Effective electron mass and refractive index of crystals that contain silver

The values in this table are calculated effective electron mass and refractive index for 11 crystals that contain silver, obtained with r2SCAN as implemented in the unnamed code.

\begin{tabular}{lrr}
\hline
crystal & electron mass (mₑ) & long-wavelength refractive index \\
\hline
CsKAgSbCl6 (F-43m) & 0.365 & 2.01 \\
Cs2AgSbCl6 (Fm-3m) & 0.364 & 2.02 \\
Ba2Ag2O3 (C2/m) & 0.721 & 2.06 \\
Ca2AlAgS4 (I-42m) & 0.297 & 2.06 \\
MgZnGaAgS4 (I-4) & 0.219 & 2.29 \\
AlGa2Ag3O6 (C2/m) & 0.400 & 2.34 \\
Al2CuAgS4 (I-42m) & 0.248 & 2.38 \\
AlAgTeSe (I2\_12\_12\_1) & 0.162 & 2.62 \\
CuAg2PS4 (I-4) & 0.228 & 2.71 \\
AlAgSiTe3Se (P1) & 0.551 & 2.81 \\
Ag3SbS3 (R3c) & 0.420 & 2.82 \\
\hline
\end{tabular}

Ag3SbS3 has the highest refractive index, 2.82, while CsKAgSbCl6 has the lowest, 2.01. No clear connection between the effective electron mass and the refractive index appears in these data.